## Values of ionisation energy, electron affinity and minimum direct gap across sheets that contain phosphorus

The table lists the ionisation energy, electron affinity and minimum direct gap of 9 sheets that contain phosphorus, calculated with HSE06@PBE in GPAW. Prior relaxation of the structures used PBE+D3(BJ).

```json
[
  {"crystal": "NbInP2Br2", "form": "single layer", "ionisation energy (eV)": 5.995, "electron affinity (eV)": 5.2, "minimum direct gap (eV)": 1.451},
  {"crystal": "SnP2S6", "form": "2 layers", "ionisation energy (eV)": 6.858, "electron affinity (eV)": 4.7, "minimum direct gap (eV)": 2.207},
  {"crystal": "Pd3P2S8", "form": "2 layers", "ionisation energy (eV)": 7.219, "electron affinity (eV)": 4.5, "minimum direct gap (eV)": 2.873},
  {"crystal": "AsPO4", "form": "single layer", "ionisation energy (eV)": 10.032, "electron affinity (eV)": 3.9, "minimum direct gap (eV)": 6.244},
  {"crystal": "SiP", "form": "2 layers", "ionisation energy (eV)": 5.789, "electron affinity (eV)": 3.7, "minimum direct gap (eV)": 2.167},
  {"crystal": "SiGe5P6", "form": "single layer", "ionisation energy (eV)": 6.003, "electron affinity (eV)": 3.6, "minimum direct gap (eV)": 2.537},
  {"crystal": "GeP", "form": "single layer", "ionisation energy (eV)": 5.961, "electron affinity (eV)": 3.6, "minimum direct gap (eV)": 2.483},
  {"crystal": "AsPS3", "form": "single layer", "ionisation energy (eV)": 6.394, "electron affinity (eV)": 3.4, "minimum direct gap (eV)": 3.306},
  {"crystal": "ZrP2H2O6", "form": "single layer", "ionisation energy (eV)": 7.892, "electron affinity (eV)": 1.5, "minimum direct gap (eV)": 6.421}
]
```

Crystals with a larger minimum direct gap tend to have a higher ionisation energy as well. The trend does not hold for SiGe5P6 and SnP2S6. Although the minimum direct gap of SiGe5P6 is larger (2.537 eV versus 2.207 eV), its ionisation energy, 6.003 eV, is lower than that of SnP2S6, 6.858 eV. At the extremes of minimum direct gap lie ZrP2H2O6, with 6.421 eV, and NbInP2Br2, with 1.451 eV.